### Computed Drude plasma energy, elastic constant C11 and product of resistivity and mean free path for a set of crystals of the NiAs type

For 9 crystals of the NiAs type, the Drude plasma energy, elastic constant C11 and product of resistivity and mean free path are given in the following table. The values were obtained from calculations with PBE in VASP.

| crystal | Drude plasma energy (eV) | C11 (GPa) | resistivity × mean free path (×10⁻¹⁶ Ω m²) |
|---|---|---|---|
| TaN | 2.791 | 637.77 | 28.982 |
| ZrN | 5.074 | 471.88 | 12.815 |
| NbCu | 2.787 | 171.76 | 23.648 |
| TiAs | 3.305 | 164.07 | 13.532 |
| PtSb | 6.403 | 163.05 | 10.575 |
| PtBi | 6.987 | 137.47 | 9.915 |
| FeSe | 5.366 | 126.76 | 9.293 |
| PtPb | 6.395 | 114.05 | 10.325 |
| AuHg | 6.206 | 63.43 | 15.789 |

Of all crystals in the table, TaN has the highest elastic constant C11, 637.77 GPa, while AuHg has the lowest elastic constant C11, 63.43 GPa. When the crystals are compared in pairs, the one with the higher Drude plasma energy usually has the lower elastic constant C11. An exception to this tendency is formed by PtBi and AuHg. The Drude plasma energy of PtBi is higher (6.987 eV against 6.206 eV), yet its elastic constant C11 (137.47 GPa) is higher than that of AuHg (63.43 GPa). A further exception is found for PtSb and FeSe. The higher Drude plasma energy is held by PtSb (6.403 eV against 5.366 eV), yet its elastic constant C11 is higher: 163.05 GPa compared with 126.76 GPa for FeSe.